Survey of point defects in crystals that contain hafnium: defect formation energy and outward shift of the neighbours

For 10 point defects in crystals that contain hafnium, the defect formation energy and outward shift of the neighbours were calculated with MACE-MPA-0, using MACE. The table collects the results.

| crystal | crystal structure | defect | defect formation energy (eV) | mean outward shift of neighbours (Å) |
|---|---|---|---|---|
| Hf3GeO8 | P-4m2 | Ge-on-Hf antisite (site 1 of 2), cell of 24 atoms | 5.3 | -0.17 |
| Zr3HfO8 | I-42m | O vacancy (next to 2 Zr), cell of 23 atoms | 5.7 | 0.06 |
| Sr2HfSnO6 | C2/m | Sr vacancy, cell of 29 atoms | 7.9 | 0.25 |
| HfSiC2 | R3m | C-on-Si antisite, cell of 28 atoms | 4.2 | -0.33 |
| ZrHf3 | Pmm2 | Hf vacancy (site 3 of 3), cell of 31 atoms | 2.4 | -0.01 |
| HfSnO4 | Cmmm | Hf-on-Sn antisite, +1.6% biaxial strain in the (100) plane, cell of 24 atoms | -5.6 | 0.00 |
| Sr2HfTiO6 | I4/m | Hf-on-Ti antisite, cell of 40 atoms | -1.2 | 0.07 |
| Zr2Hf3N5 | R-3m | Hf vacancy (site 2 of 2), cell of 29 atoms | 2.4 | 0.11 |
| Hf2NbN3 | Immm | Hf vacancy, cell of 29 atoms | 2.2 | 0.09 |
| HfV2 | cubic Laves | Hf-on-V antisite, cell of 24 atoms | 0.4 | 0.15 |

For these crystals, the outward shift of the neighbours and the defect formation energy appear unrelated. Of all entries, the Sr vacancy in Sr2HfSnO6 shows the largest outward shift of the neighbours and the C-on-Si antisite in HfSiC2 the smallest outward shift of the neighbours.